We report the calculated electron affinity, ionisation energy and band gap of 13 films that contain silicon. All values come from PBEsol runs in GPAW 26.7.0.

```
crystal,crystal structure,film,electron affinity (eV),ionisation energy (eV),band gap (eV)
SnSiO4(100),I-4,5.3 Å,5.216,7.73,2.51
SiS2(110),I-42d,7.8 Å,4.426,6.71,2.28
Zn2SiO4(110),I-42d,12.4 Å,5.500,7.73,2.23
SiO2(10-10),–,"7 Å, O at the surface",5.260,7.42,2.16
GeSiC2(100),P-4m2,"7.9 Å, H-capped",2.747,4.75,2.01
SiGe5(010),Imm2,"6.0 Å, H-capped",3.389,4.67,1.28
Si5Ge(100),Imm2,"7.8 Å, H-capped",3.587,4.67,1.08
ZnSiCS(11-20),R3m,9.9 Å,4.006,5.02,1.02
SiGe(001),C2/c,"13.9 Å, H-capped",3.820,4.71,0.89
Si2CN4(010),P2_1/m,4.1 Å,4.831,5.56,0.73
Si5Sn(010),Imm2,"17.8 Å, H-capped",3.841,4.26,0.42
Si3GeC2(100),Imm2,8.0 Å,4.996,5.20,0.20
WSiC2(11-20),P3m1,7.7 Å,4.764,4.88,0.00
```

In most cases, the electron affinity is larger where the ionisation energy is higher. GeSiC2(100) departs from this trend: its ionisation energy of 4.75 eV exceeds the 4.26 eV of Si5Sn(010), yet its electron affinity of 2.747 eV is smaller than the 3.841 eV of Si5Sn(010). Crystals that contain oxygen, 3 in number, average 7.63 eV in ionisation energy, while the rest average 5.04 eV.